Calculated here with r2SCAN+SOC in the unnamed code: density and mean nearest-neighbour distance of 10 crystals that contain caesium, one row per crystal. The column for mean atomic mass is fixed by each formula and was not calculated.

| crystal | density (g/cm³) | mean atomic mass (u) | mean nearest-neighbour distance (Å) |
|---|---|---|---|
| CsRbPtCl6 (F-43m) | 3.95 | 69.6 | 2.621 |
| CsKPdBr4 (Pmmm) | 3.68 | 85.4 | 2.776 |
| Cs2TeCl6 (Fm-3m) | 3.41 | 67.3 | 2.821 |
| CsCu2I3 (Cmcm) | 4.95 | 106.8 | 2.848 |
| Cs2YAgBr6 (Fm-3m) | 4.38 | 94.2 | 3.030 |
| Cs2NaYBr6 (Fm-3m) | 3.91 | 85.7 | 3.037 |
| Cs2YInBr6 (Fm-3m) | 3.80 | 94.9 | 3.100 |
| Cs2SnI6 (Fm-3m) | 4.58 | 127.3 | 3.182 |
| CsRbBr2 (P4/mmm) | 4.16 | 94.5 | 3.636 |
| CsBr (CsCl type) | 4.37 | 106.4 | 3.744 |

- Sorting by density roughly sorts by mean atomic mass as well, with a higher density usually meaning a higher mean atomic mass.
- Compared with Cs2YInBr6, CsRbPtCl6 has a higher density, 3.95 g/cm³ against 3.80 g/cm³, and nevertheless a lower mean atomic mass, 69.6 u against 94.9 u.
- Although the atoms of Cs2YInBr6 are heavier than those of CsRbPtCl6, Cs2YInBr6 is the less dense of the two. Its volume per atom of 41.5 Å³ against 29.3 Å³ accounts for this.